Below, 8 point defects in crystals that contain gallium are compared by their maximum shift of a host atom, outward shift of the neighbours and maximum atomic spin moment. Every entry is a calculated result, obtained with LDA in VASP.

```
crystal     crystal structure                                            defect  max. shift of a host atom (Å)  mean outward shift of neighbours (Å)  max. spin moment of an atom (μB)
Nb3Ga3N8                  P-6                      Ga vacancy, cell of 27 atoms                          0.569                                   0.2                             0.927
Ga3PO7                    R3m                      Ga vacancy, cell of 32 atoms                          0.318                                   0.1                             0.492
VGaAg2Te4                 I-4                       V vacancy, cell of 31 atoms                          0.289                                  -0.3                             1.302
Ga2O3                    R-3c                      Ga vacancy, cell of 39 atoms                          0.234                                   0.1                             0.329
GaInO3                    R3c                      Ga vacancy, cell of 39 atoms                          0.229                                   0.2                             0.290
GaAlP2                  P-4m2        P vacancy (next to 4 Al), cell of 31 atoms                          0.224                                  -0.2                             0.042
Mg2AlGa3O8               Imm2        Ga vacancy (6-fold site), cell of 27 atoms                          0.186                                   0.1                             0.374
Ga5InSbP5                P3m1  P-on-Ga antisite (site 4 of 5), cell of 36 atoms                          0.130                                   0.0                             0.000
```

The maximum atomic spin moment ranges from 0.000 μB for the P-on-Ga antisite in Ga5InSbP5 to 1.302 μB for the V vacancy in VGaAg2Te4. Crystals with a larger maximum shift of a host atom tend to have a larger maximum atomic spin moment as well.

The Ga vacancy in GaInO3 and the Ga vacancy in Mg2AlGa3O8 run against this tendency. The Ga vacancy in GaInO3 has the larger maximum shift of a host atom (0.229 Å against 0.186 Å), yet its maximum atomic spin moment is smaller (0.290 μB against 0.374 μB). Averaged over the 3 crystals that contain phosphorus, the maximum atomic spin moment is 0.178 μB. The remaining crystals average 0.644 μB.